**Calculated work function, surface energy and density of states near the Fermi level of films with (001) faces that contain germanium**

We calculated the work function, surface energy and density of states near the Fermi level of 12 films with (001) faces that contain germanium with PBEsol in VASP and list the results below.

| crystal | crystal structure | film | work function (eV) | surface energy (J/m²) | DOS within 0.2 eV of the Fermi level (states/eV per atom) |
|---|---|---|---|---|---|
| WGe2(001) | I4/mmm | 8.2 Å | 4.58 | 1.746 | 0.7 |
| Ta3Si2Ge4(001) | C222 | 20.0 Å | 4.41 | 1.989 | 0.6 |
| MoGe2(001) | Pnma | 4.3 Å | 4.12 | 2.361 | 0.8 |
| TiGe2(001) | Fddd | 10.9 Å | 4.12 | 1.750 | 0.7 |
| CoNiSiGe(001) | P2_1 | 4.5 Å | 4.62 | 1.396 | 0.7 |
| NiRuGe2(001) | P2_1/m | 6.3 Å | 4.67 | 1.801 | 0.5 |
| Ta3SiGe5(001) | C2 | 20.1 Å | 4.43 | 1.967 | 0.6 |
| Ta2NbGe6(001) | C222 | 20.3 Å | 4.41 | 2.017 | 0.6 |
| WSiGe(001) | C2/m | 12.1 Å | 4.91 | 1.575 | 0.4 |
| PtGe2(001) | Pnnm | 7.3 Å | 4.67 | 1.213 | 0.5 |
| PtGe(001) | Pnma | 6.1 Å | 4.69 | 1.263 | 0.4 |
| CoPdGe2(001) | P2_1 | 9.7 Å | 4.54 | 0.869 | 0.5 |

The density of states near the Fermi level broadly decreases as the work function increases across the table. WGe2(001) is an exception: its work function is larger than that of Ta3Si2Ge4(001) (4.58 eV against 4.41 eV), yet its density of states near the Fermi level is higher (0.7 states/eV per atom against 0.6 states/eV per atom).